# The mean nearest-neighbour distance and density of crystals of space group P3m1

Below you will find 10 crystals of space group P3m1. Their mean nearest-neighbour distance and density were calculated with LDA, and CP2K was the program used. The column with the mean atomic mass is worked out from the formula and is not an output of the calculations.

| crystal | mean atomic mass (u) | mean nearest-neighbour distance (Å) | density (g/cm³) |
|---|---|---|---|
| Cd6Te5Se | 115.95 | 2.7468 | 5.92 |
| ScGaGe2Te5 | 99.77 | 2.7978 | 6.24 |
| ScAlTe3 | 90.95 | 2.7257 | 5.05 |
| Bi2SbS3 | 105.98 | 2.7894 | 7.00 |
| Zn2Sn2SeS3 | 67.92 | 2.4285 | 4.50 |
| Mg4TeSe3 | 57.72 | 2.5867 | 3.47 |
| Si5GeC4 | 26.11 | 1.9178 | 3.59 |
| Zn3Hg3Te5Se | 126.24 | 2.6377 | 7.08 |
| SiGe6Sn5 | 88.12 | 2.4942 | 5.62 |
| Ga6Sb2AsP3 | 69.14 | 2.4012 | 5.05 |

As a general pattern, the density tends to be higher where the mean atomic mass is higher. Some crystals may not follow it. Looking closely, Cd6Te5Se and ScGaGe2Te5 do not fit the pattern. The mean atomic mass is 115.95 u for Cd6Te5Se and 99.77 u for ScGaGe2Te5, while the density is 5.92 g/cm³ for Cd6Te5Se and 6.24 g/cm³ for ScGaGe2Te5, so the density of Cd6Te5Se is lower. Although the atoms of Cd6Te5Se are heavier than those of ScGaGe2Te5, they take up more room (32.5 Å³ against 26.5 Å³ per atom). Density is mean atomic mass over volume per atom, and here the larger volume outweighs the larger mass, so Cd6Te5Se is less dense. Among these crystals, Zn3Hg3Te5Se has the highest density (7.08 g/cm³). The lowest value, 3.47 g/cm³, is found for Mg4TeSe3. Calculations of this kind do not tell us whether all of these crystals can be made, and some of them exist only on paper.